Runs with PBEsol+D3 in GPAW give the minimum direct gap and ionisation energy of 7 films with (100) faces shown below. The geometries are those relaxed beforehand with PBE.

\begin{tabular}{lrrrr}
\hline
crystal & crystal structure & film & minimum direct gap (eV) & ionisation energy (eV) \\
\hline
BaS2(100) & Cmmm & 8.6 Å & 1.0 & 3.40 \\
GaAlP2(100) & P-4m2 & 13.6 Å & 1.4 & 5.53 \\
In3AsP2(100) & I-4m2 & 4.3 Å & 1.7 & 5.22 \\
GaIn4As5(100) & Imm2 & 8.6 Å & 0.9 & 4.88 \\
GaAlN2(100) & Pmn2\_1 & 9.5 Å & 2.3 & 5.93 \\
In3Sb2As(100) & Imm2 & 6.9 Å & 0.8 & 4.66 \\
Ga3Sb2P(100) & I-4m2 & 4.2 Å & 0.6 & 4.78 \\
\hline
\end{tabular}

At the top in ionisation energy stands GaAlN2(100) with 5.93 eV, at the bottom BaS2(100) with 3.40 eV. Crystals with a higher ionisation energy tend to have a larger minimum direct gap as well. Exceptions exist, among them Ga3Sb2P(100) and BaS2(100). The ionisation energy of Ga3Sb2P(100) is higher (4.78 eV versus 3.40 eV), while its minimum direct gap is smaller (0.6 eV versus 1.0 eV). Crystals that contain gallium (4 in the table) average 5.28 eV in ionisation energy, against 4.43 eV for the others.